# Crystals of space group I4/m that contain tellurium: density and band gap

The table covers 14 crystals of space group I4/m that contain tellurium. Their density and band gap were not measured but calculated, using r2SCAN as implemented in the unnamed plane-wave code.

| crystal | density (g/cm³) | band gap (eV) |
|---|---|---|
| Hf5Te4 | 10.695 | 0.00 |
| CuPb2TeO6 | 8.993 | 1.03 |
| CdPb4Te5 | 7.819 | 0.28 |
| Ag4TeSe5 | 7.253 | 0.00 |
| Y5AuTe4 | 6.591 | 0.00 |
| Sr2NiTeO6 | 6.143 | 1.80 |
| Tl2TeS4 | 5.642 | 1.16 |
| Ga2Te5 | 5.620 | 1.30 |
| Sc5GeTe4 | 5.420 | 0.00 |
| MoTeO6 | 5.114 | 1.38 |
| Al2Te5 | 4.941 | 1.50 |
| Sr5TeSe4 | 4.540 | 2.53 |
| Al2TeSe4 | 4.383 | 1.71 |
| In2TeS4 | 4.309 | 1.86 |

Where the band gap was larger, the density was mostly lower. Not every pair followed it. CuPb2TeO6 had a larger band gap than Sc5GeTe4 (1.03 eV against 0.00 eV), but a density of 8.993 g/cm³, which was higher than the 5.420 g/cm³ of Sc5GeTe4. The density ranged from 4.309 g/cm³ for In2TeS4 to 10.695 g/cm³ for Hf5Te4.